Table of distance to the site's neighbours and change in volume per atom for point defects in crystals that contain gallium

For 18 point defects in crystals that contain gallium, the distance to the site's neighbours and change in volume per atom were calculated with MACE-MPA-0 using MACE 0.3.16. The values are given below.

| crystal | crystal structure | defect | mean distance to neighbours (Å) | change in volume (%) |
|---|---|---|---|---|
| Ga3SbAsP | Imm2 | 16.7% Pb | 2.8089 | 6.760 |
| Ga2InN3 | P-3m1 | Sn-doped, cell of 24 atoms | 2.2695 | 0.746 |
| AlGaO3 | R3 | Cl-doped, cell of 40 atoms | 2.4029 | 3.573 |
| AlGaInN3 | P3m1 | Zn-doped, cell of 24 atoms | 2.0484 | 0.231 |
| GaSb | zinc blende | 12.5% Si | 2.6517 | -0.711 |
| Ga2AsP | P-4m2 | Si-doped, cell of 32 atoms | 2.3874 | 0.553 |
| Ga3InN4 | P3m1 | 25% O | 2.0877 | 5.176 |
| Y2ScGaN4 | R-3m | 12.5% Ca | 2.4312 | -0.108 |
| AlGaInP3 | C2 | Sn-doped, cell of 36 atoms | 2.5583 | 1.237 |
| GaAlN2 | R3m | 25% Sn | 2.1549 | 5.532 |
| AlGaFeCo | P4mm | Cd-doped, cell of 32 atoms | 2.6084 | 2.974 |
| Al5Ga3N8 | P3m1 | 12.5% C | 1.9683 | 1.986 |
| AlGaB4N6 | P3m1 | 6.25% Si | 1.7552 | 2.203 |
| GaIn3S6 | R3 | Ge-doped, cell of 30 atoms | 2.6019 | -0.647 |
| Al7GaAs8 | P-4m2 | Pb-doped, cell of 32 atoms | 2.7243 | 1.782 |
| Ga2CdSe4 | I-4 | Hg-doped, cell of 35 atoms | 2.7007 | 1.241 |
| Al2Ga2AsN3 | Pm | 8.33% C | 2.0329 | 0.080 |
| BaGaCu2 | R-3m | 25% Ge | 2.5228 | -0.236 |

In this set of crystals, change in volume per atom and distance to the site's neighbours do not appear to be related in any clear way. When only the 8 crystals that contain nitrogen are considered, the mean distance to the site's neighbours is 2.0935 Å. The rest average 2.5967 Å. In terms of distance to the site's neighbours, Ga3SbAsP with 16.7% Pb comes out on top with 2.8089 Å, and AlGaB4N6 with 6.25% Si at the bottom with 1.7552 Å.